Each row of the table belongs to one of 20 crystals of three elements and gives net spin moment per atom, Fermi velocity and degree of spin polarisation near the Fermi level, calculated with WC in FLEUR MaX-R8.1. The crystal structures were relaxed beforehand with another method, PBEsol.

```json
[
  {"crystal": "FeNi2Pd", "structure": "R3m", "net moment per atom (μB)": 1.056, "mean Fermi velocity (×10⁵ m/s)": 2.680, "degree of spin polarisation (%)": 67},
  {"crystal": "Fe2SbBr", "structure": "R-3m", "net moment per atom (μB)": 1.233, "mean Fermi velocity (×10⁵ m/s)": 2.065, "degree of spin polarisation (%)": 60},
  {"crystal": "FeNiPt", "structure": "Imm2", "net moment per atom (μB)": 1.215, "mean Fermi velocity (×10⁵ m/s)": 3.353, "degree of spin polarisation (%)": 33},
  {"crystal": "LaVZn2", "structure": "P4/mmm", "net moment per atom (μB)": 0.441, "mean Fermi velocity (×10⁵ m/s)": 2.420, "degree of spin polarisation (%)": 3},
  {"crystal": "NiRh2Sn", "structure": "Heusler", "net moment per atom (μB)": 0.237, "mean Fermi velocity (×10⁵ m/s)": 1.858, "degree of spin polarisation (%)": 69},
  {"crystal": "Al2CoNi", "structure": "P2/m", "net moment per atom (μB)": 0.160, "mean Fermi velocity (×10⁵ m/s)": 3.381, "degree of spin polarisation (%)": 31},
  {"crystal": "CoPdPt", "structure": "P3m1", "net moment per atom (μB)": 0.855, "mean Fermi velocity (×10⁵ m/s)": 3.869, "degree of spin polarisation (%)": 63},
  {"crystal": "CoMoSi", "structure": "half-Heusler", "net moment per atom (μB)": 0.126, "mean Fermi velocity (×10⁵ m/s)": 1.826, "degree of spin polarisation (%)": 19},
  {"crystal": "VMnSb2", "structure": "P-3m1", "net moment per atom (μB)": 1.052, "mean Fermi velocity (×10⁵ m/s)": 2.213, "degree of spin polarisation (%)": 28},
  {"crystal": "AlFe2W", "structure": "Heusler", "net moment per atom (μB)": 0.218, "mean Fermi velocity (×10⁵ m/s)": 1.907, "degree of spin polarisation (%)": 87},
  {"crystal": "VMnAs2", "structure": "P-3m1", "net moment per atom (μB)": 0.695, "mean Fermi velocity (×10⁵ m/s)": 2.650, "degree of spin polarisation (%)": 18},
  {"crystal": "FeCoPt", "structure": "Imm2", "net moment per atom (μB)": 1.589, "mean Fermi velocity (×10⁵ m/s)": 2.736, "degree of spin polarisation (%)": 61},
  {"crystal": "MnCo2Ge", "structure": "Heusler", "net moment per atom (μB)": 1.250, "mean Fermi velocity (×10⁵ m/s)": 5.121, "degree of spin polarisation (%)": 98},
  {"crystal": "MnAlNi2", "structure": "Heusler", "net moment per atom (μB)": 1.002, "mean Fermi velocity (×10⁵ m/s)": 4.199, "degree of spin polarisation (%)": 33},
  {"crystal": "MnPd2Ge", "structure": "Heusler", "net moment per atom (μB)": 1.015, "mean Fermi velocity (×10⁵ m/s)": 5.568, "degree of spin polarisation (%)": 10},
  {"crystal": "FeRu2Si", "structure": "Heusler", "net moment per atom (μB)": 0.924, "mean Fermi velocity (×10⁵ m/s)": 3.152, "degree of spin polarisation (%)": 38},
  {"crystal": "Co2WSi", "structure": "Heusler", "net moment per atom (μB)": 0.232, "mean Fermi velocity (×10⁵ m/s)": 2.009, "degree of spin polarisation (%)": 49},
  {"crystal": "Co2MoSi", "structure": "Heusler", "net moment per atom (μB)": 0.592, "mean Fermi velocity (×10⁵ m/s)": 1.689, "degree of spin polarisation (%)": 31},
  {"crystal": "VNiSi", "structure": "half-Heusler", "net moment per atom (μB)": 0.294, "mean Fermi velocity (×10⁵ m/s)": 1.442, "degree of spin polarisation (%)": 78},
  {"crystal": "TaMn2Al", "structure": "Heusler", "net moment per atom (μB)": 0.495, "mean Fermi velocity (×10⁵ m/s)": 2.297, "degree of spin polarisation (%)": 93}
]
```

With 98 %, MnCo2Ge has the highest degree of spin polarisation near the Fermi level in the table, while LaVZn2 has the lowest, 3 %. Across the table, the Fermi velocity and the degree of spin polarisation near the Fermi level vary without a clear connection.